Table of lattice parameter c and longitudinal speed of sound for crystals of space group P4/mmm

In this experiment the lattice parameter c and longitudinal speed of sound of 11 crystals of space group P4/mmm were computed with LDA, and Quantum ESPRESSO was used for all runs. The table collects the results.

| crystal | c (Å) | longitudinal speed of sound (km/s) |
|---|---|---|
| LaSnPb2 | 4.80 | 3.15 |
| LaSn2Pb | 4.72 | 3.43 |
| YScN2 | 4.64 | 8.61 |
| Zr2CN | 4.58 | 8.49 |
| Hf2CN | 4.52 | 6.47 |
| Nb2CN | 4.40 | 8.55 |
| Ti2CN | 4.22 | 10.54 |
| TiAlN2 | 4.17 | 10.73 |
| PtWMo2 | 3.94 | 5.58 |
| Ta2PtW | 3.37 | 4.55 |
| Ti2PtW | 3.17 | 5.14 |

Between the lattice parameter c and the longitudinal speed of sound, no consistent trend can be seen here. A mean longitudinal speed of sound of 8.90 km/s is found for the 6 crystals that contain nitrogen, compared with 4.37 km/s for all others.